The table lists outward shift of the neighbours and density of states near the Fermi level for 15 point defects in crystals that contain copper. All values are calculated with PBEsol in VASP.

```
crystal   crystal structure                                              defect  mean outward shift of neighbours (Å)  DOS within 0.4 eV of the Fermi level (states/eV per atom)
Al4CuAu                I422                 Cu-on-Au antisite, cell of 24 atoms                                 -0.07                                                      0.335
Al7Cu                  C2/m          Al vacancy (site 2 of 4), cell of 31 atoms                                 -0.05                                                      0.388
CuRh2Se4             spinel                        Rh vacancy, cell of 27 atoms                                 -0.04                                                      0.521
Cu3Pt            Cu3Au type                 Cu-on-Pt antisite, cell of 32 atoms                                 -0.03                                                      0.366
MgCu4Sn               F-43m                 Mg-on-Sn antisite, cell of 24 atoms                                 -0.02                                                      0.328
Al4CuIr                I422                 Cu-on-Ir antisite, cell of 24 atoms                                 -0.01                                                      0.391
Al4CuRu              P4/mmm                 Cu-on-Ru antisite, cell of 24 atoms                                 -0.01                                                      0.362
CuAgRu                 I4mm                 Cu-on-Ru antisite, cell of 27 atoms                                 -0.01                                                      0.798
Al5CuWMo             P4/mmm                  Al-on-W antisite, cell of 32 atoms                                  0.01                                                      0.339
AlGaCu         half-Heusler                 Cu-on-Ga antisite, cell of 24 atoms                                  0.02                                                      0.294
Al2Cu          antifluorite                        Al vacancy, cell of 23 atoms                                  0.02                                                      0.331
AlCu                 P2_1/m  Al-on-Cu antisite (12-fold site), cell of 32 atoms                                  0.03                                                      0.245
SrCuSb             P6_3/mmc                        Sb vacancy, cell of 23 atoms                                  0.05                                                      0.309
CuAsS                  Pnma                  S-on-Cu antisite, cell of 24 atoms                                  0.17                                                      0.258
Ba2CuO3                Immm                        Ba vacancy, cell of 29 atoms                                  0.19                                                      0.239
```

Where density of states near the Fermi level is higher, outward shift of the neighbours is mostly smaller. The Cu-on-Ru antisite in CuAgRu and the Cu-on-Au antisite in Al4CuAu go against this. The Cu-on-Ru antisite in CuAgRu has the higher density of states near the Fermi level (0.798 states/eV per atom against 0.335 states/eV per atom) but a larger outward shift of the neighbours (-0.01 Å against -0.07 Å). The same holds for the Al-on-W antisite in Al5CuWMo against the Mg-on-Sn antisite in MgCu4Sn, where the density of states near the Fermi level is higher for the Al-on-W antisite in Al5CuWMo (0.339 states/eV per atom against 0.328 states/eV per atom) while the outward shift of the neighbours is larger (0.01 Å against -0.02 Å). The Cu-on-Ru antisite in CuAgRu has the highest density of states near the Fermi level (0.798 states/eV per atom), and the Ba vacancy in Ba2CuO3 has the lowest density of states near the Fermi level (0.239 states/eV per atom).